The density of states near the Fermi level and Fermi velocity of crystals of space group P6/mmm

Below you will find 9 crystals of space group P6/mmm. Their density of states near the Fermi level and Fermi velocity were calculated with LDA (VWN), and FLEUR was the program used. The structures used here were relaxed beforehand with a different method, r2SCAN.

```
crystal  DOS within 0.2 eV of the Fermi level (states/eV per atom)  mean Fermi velocity (×10⁵ m/s)
LaCu2                                                         0.62                           5.349
LaAu2                                                         0.80                           4.567
LaGa2                                                         0.57                           4.498
LaPd2                                                         0.62                           4.164
ThAl2                                                         0.25                           4.054
ThZn2                                                         1.08                           3.350
Zr                                                            1.05                           3.214
LaRu2                                                         1.15                           3.154
ThNi2                                                         1.11                           2.932
```

Looking down the column, LaRu2 has the highest density of states near the Fermi level in the table (1.15 states/eV per atom), while ThAl2 has the lowest (0.25 states/eV per atom). As a general pattern, the density of states near the Fermi level tends to be lower where the Fermi velocity is higher. Some crystals may not follow it. Not every pair follows it. Compare LaAu2 and ThAl2: the Fermi velocity of LaAu2 is 4.567 ×10⁵ m/s, that of ThAl2 is 4.054 ×10⁵ m/s, but for the density of states near the Fermi level we find 0.80 states/eV per atom for LaAu2 and 0.25 states/eV per atom for ThAl2, so the density of states near the Fermi level of LaAu2 is higher.